Table of volume per atom and maximum zone-centre phonon frequency without LO shift for crystals that contain strontium

Here are the volume per atom and maximum zone-centre phonon frequency without LO shift of 11 crystals that contain strontium, as obtained from PET-OMAD-S calculations with UPET.

| crystal | volume per atom (Å³) | max. phonon at Γ, no LO shift (cm⁻¹) |
|---|---|---|
| SrC2 (I4/mmm) | 18.4 | 1856 |
| SrB6 (Pm-3m) | 10.4 | 1184 |
| Sr2TiSnO6 (P4/mmm) | 12.6 | 793 |
| SrSb2O6 (P-31m) | 14.6 | 632 |
| SrLi2Ta2S7 (I4/mmm) | 19.7 | 411 |
| Sr6GaP5 (P6_3/mcm) | 31.0 | 373 |
| SrClF (P4/nmm) | 19.2 | 305 |
| SrZnCuGe2 (I-4m2) | 18.7 | 224 |
| NaSrP (half-Heusler) | 28.4 | 198 |
| SrZn2As2 (P-3m1) | 21.8 | 196 |
| Sr2Hf2Pb2Bi (Cc) | 29.2 | 159 |

The volume per atom and the maximum zone-centre phonon frequency without LO shift tend to move in opposite directions in this table. Sr6GaP5 has a larger volume per atom than SrZn2As2 (31.0 Å³ vs. 21.8 Å³), yet the maximum zone-centre phonon frequency without LO shift of Sr6GaP5 is higher: 373 cm⁻¹ vs. 196 cm⁻¹. Of all entries, Sr6GaP5 has the largest volume per atom (31.0 Å³), while the volume per atom of SrB6 is smallest (10.4 Å³).

The calculations do not settle whether each of these crystals can be made. Some are paper structures only.